## Calculated minimum direct gaps of crystals that contain potassium

Calculated minimum direct gaps (method r2SCAN, code GPAW) are tabulated for 16 crystals that contain potassium. Before these calculations, all structures were relaxed with PBEsol. The column for mean atomic mass is derived from the formula alone.

| crystal | minimum direct gap (eV) | mean atomic mass (u) |
|---|---|---|
| KTlI2 (P-3m1) | 3.34 | 124.32 |
| KTlBr2 (P-3m1) | 3.63 | 100.82 |
| K2AgI3 (P-3m1) | 3.15 | 94.46 |
| KPt2S3 (R-3m) | 1.42 | 87.57 |
| KTlCl2 (P-3m1) | 4.10 | 78.59 |
| K3I2Br (P4/mmm) | 4.32 | 75.17 |
| RbK3Na4Te4 (P-43m) | 2.60 | 67.09 |
| KLaHf2O6 (Amm2) | 4.35 | 63.10 |
| K4HgP2 (R-3m) | 1.44 | 59.85 |
| K2Se (antifluorite) | 2.79 | 52.39 |
| K3IO (Pm-3m) | 1.65 | 52.04 |
| KCaHfNbO6 (F-43m) | 3.00 | 44.66 |
| KCaZrNbO6 (F-43m) | 2.89 | 35.93 |
| K2SnF6 (P-3) | 6.31 | 34.54 |
| K3Cr2AgO8 (P-3m1) | 2.31 | 32.65 |
| K4HF3 (P4/mmm) | 4.81 | 26.80 |

Minimum direct gap and mean atomic mass show no consistent trend with respect to each other here.